For 7 crystals of space group Pm-3m, the degree of spin polarisation near the Fermi level, density of states near the Fermi level and net spin moment per atom were calculated with revPBE using FLEUR, and the results are given below. Structures used here come from an earlier relaxation with PBEsol.

```
crystal	degree of spin polarisation (%)	DOS within 0.2 eV of the Fermi level (states/eV per atom)	net moment per atom (μB)
Fe4N	35.3	1.3	1.7
Fe4P	62.2	1.0	1.9
Mn3NiN	3.2	1.0	1.5
Mn3InN	29.2	0.8	0.7
Mn3SnN	13.9	0.8	0.5
Mn3GaN	29.9	0.7	0.6
Mn3AlN	25.4	0.6	0.6
```

At 1.9 μB, the net spin moment per atom of Fe4P is the largest in the table. The smallest is that of Mn3SnN, at 0.5 μB. A larger net spin moment per atom is, as a rule, accompanied by a higher density of states near the Fermi level. Mn3GaN and Mn3SnN go against this tendency. The net spin moment per atom of Mn3GaN is larger (0.6 μB against 0.5 μB), yet its density of states near the Fermi level is lower: 0.7 states/eV per atom against 0.8 states/eV per atom.